### The density of states near the Fermi level and work function of films with (110) faces

The density of states near the Fermi level and work function of 13 films with (110) faces were calculated with PBE by means of Quantum ESPRESSO. The values are reported in the table below.

| crystal | crystal structure | film | DOS within 0.2 eV of the Fermi level (states/eV per atom) | work function (eV) |
|---|---|---|---|---|
| Al4W(110) | I4/m | 4.6 Å | 0.80 | 3.9 |
| Ti2Nb5(110) | C2/m | 9.0 Å | 1.50 | 4.2 |
| Ti2Cd(110) | I4/mmm | 8.1 Å | 1.40 | 3.8 |
| Li3Y2Ag5(110) | – | 11 Å, Y at the surface | 0.69 | 3.0 |
| MnCoSb(110) | half-Heusler | 8.2 Å | 0.94 | 4.5 |
| NbNiSi(110) | half-Heusler | 4.0 Å | 1.22 | 4.3 |
| La2CuSi(110) | P4/mmm | 5.1 Å | 1.03 | 2.9 |
| WMoSi4(110) | Cmme | 5.9 Å | 0.53 | 4.8 |
| In4Au(110) | Ccce | 8.6 Å | 0.42 | 3.9 |
| HfC(110) | rock salt | 9.9 Å | 0.31 | 3.6 |
| TiZn2Cu(110) | – | 8 Å, Ti at the surface | 1.07 | 4.5 |
| CdCu2(110) | I4/mmm | 4.4 Å | 0.39 | 4.1 |
| Cr3Se4(110) | C2/m | 3.5 Å | 0.55 | 4.8 |

The highest density of states near the Fermi level in the table is found for Ti2Nb5(110) (1.50 states/eV per atom), and the lowest density of states near the Fermi level for HfC(110) (0.31 states/eV per atom). Within this set of crystals, the density of states near the Fermi level shows no evident dependence on the work function. When the 3 crystals that contain titanium are taken separately, their densities of states near the Fermi level average 1.32 states/eV per atom. The other crystals average 0.69 states/eV per atom.